### Calculated band gap and mean nearest-neighbour distance of crystals of space group P1

Using PBE in GPAW 26.7.0, I worked out the band gap and mean nearest-neighbour distance for 10 crystals of space group P1, and these calculated values make up the table below. The mean atomic mass is fixed by the formula, so it is not one of the calculated results.

```
crystal,band gap (eV),mean nearest-neighbour distance (Å),mean atomic mass (u)
Si10GeSn8C,0.00,2.38,65.76
TaNbGeSe,0.00,2.63,106.36
Be2SiGeAs2P2,0.00,2.25,41.32
Al7Sb2As2P3,1.32,2.45,48.23
Al7SbAs3P3,1.38,2.43,44.88
Na3AgGe2S6,1.47,2.39,42.87
Al5InAs3P3,1.47,2.42,47.28
CsSrI3,3.66,3.41,120.25
CsSrBr3,4.18,3.24,92.05
CsSrCl3,5.00,3.07,65.38
```

There is a general tendency for the mean atomic mass to be higher where the mean nearest-neighbour distance is larger. One exception concerns Al7SbAs3P3 and Si10GeSn8C. The mean nearest-neighbour distance is larger for Al7SbAs3P3 (2.43 Å) than for Si10GeSn8C (2.38 Å), while the mean atomic mass of Al7SbAs3P3, at 44.88 u, is lower than that of Si10GeSn8C, at 65.76 u. Band gaps calculated with PBE are usually smaller than measured ones.